Computed static permittivity and band gap of selected crystals of three elements

The static permittivity and band gap in this table were calculated for 6 crystals of three elements with r2SCAN. The calculations were run in the unnamed plane-wave code.

```
crystal	static relative permittivity	band gap (eV)
BaZrN2 (P4/nmm)	30	1.466
Ba2PbO4 (I4/mmm)	27	1.754
Si4GeC5 (I-4)	10	1.811
CaMg2S3 (P-3m1)	14	3.281
LaVO4 (I4_1/amd)	12	3.454
Li3PO4 (Pmn2_1)	5	6.832
```

The band gap and the static permittivity tend to move in opposite directions: a larger band gap usually comes with a lower static permittivity. CaMg2S3 goes against this trend. Its band gap is larger than that of Si4GeC5, 3.281 eV against 1.811 eV. Yet its static permittivity is higher, 14 against 10. The band gap ranges from 1.466 eV for BaZrN2 to 6.832 eV for Li3PO4.